Here you will find 13 crystals of the CsCl type with their elastic constant C44, lattice parameter a and elastic constant C12, each value calculated using SevenNet-l3i5 as implemented in SevenNet.

| crystal | C44 (GPa) | a (Å) | C12 (GPa) |
|---|---|---|---|
| CdPd | 36.03 | 3.284 | 111.11 |
| VMn | 49.77 | 2.875 | 202.58 |
| ScPt | 36.28 | 3.306 | 144.76 |
| GaRu | 26.72 | 3.035 | 167.10 |
| NbCu | 64.92 | 3.128 | 160.99 |
| ZnPd | 39.35 | 3.072 | 138.07 |
| CoGe | 41.26 | 2.912 | 184.54 |
| SrMg | 15.02 | 4.191 | 18.90 |
| ZnAu | 9.25 | 3.193 | 126.37 |
| NiGe | 27.65 | 2.954 | 147.80 |
| AlPd | 38.62 | 3.076 | 158.72 |
| ScAl | 40.48 | 3.380 | 77.65 |
| TiRu | 58.15 | 3.084 | 184.41 |

At 4.191 Å, SrMg tops the table in lattice parameter a, while VMn sits at the bottom with 2.875 Å. By and large, the elastic constant C12 and the lattice parameter a move in opposite directions here: where the elastic constant C12 is higher, the lattice parameter a is usually smaller. A case that breaks the pattern is TiRu. Its elastic constant C12 of 184.41 GPa is higher than the 147.80 GPa of NiGe, and yet its lattice parameter a, at 3.084 Å, is larger than the 2.954 Å of NiGe.